The table below covers 15 crystals that contain nickel. For each one it gives the bulk modulus and formation energy as I computed them with PET-OMat-S in UPET.

| crystal | structure | bulk modulus (GPa) | formation energy (eV/atom) |
|---|---|---|---|
| V2Ni5Pd5 | Pmmm | 180.86 | -0.1535 |
| Co3Ni3Ru2 | P-4m2 | 172.04 | 0.1553 |
| AlNiCu | I4mm | 148.87 | -0.3463 |
| Mn2CoNi12Pd | I4/mmm | 182.03 | -0.0411 |
| FeNiPt2 | P3m1 | 207.26 | -0.0669 |
| Ti4Co4NiRu | P4/mmm | 170.11 | -0.3819 |
| Ni4Pt3RuSi8 | Pm | 170.79 | -0.5526 |
| Fe2CoNi3 | C2 | 185.82 | -0.0314 |
| MnAlInNi | P4/mmm | 107.83 | -0.1885 |
| Fe3Co2Ni3 | Pm | 89.18 | -0.0019 |
| MnFe2Ni5Pt4 | Pmmm | 176.78 | -0.2215 |
| VNiIr2Si4 | P4/mmm | 207.11 | -0.3497 |
| Ni3PtSi3Ge | Pm | 157.17 | -0.4670 |
| Ti2NiPtSi4 | Pm | 135.25 | -0.5134 |
| Mn4Fe3Co4Ni4Cu | I4mm | 158.92 | -0.0206 |

The formation energy ranges from -0.5526 eV/atom for Ni4Pt3RuSi8 up to 0.1553 eV/atom for Co3Ni3Ru2. I can't see any clear relation between the bulk modulus and the formation energy in this table.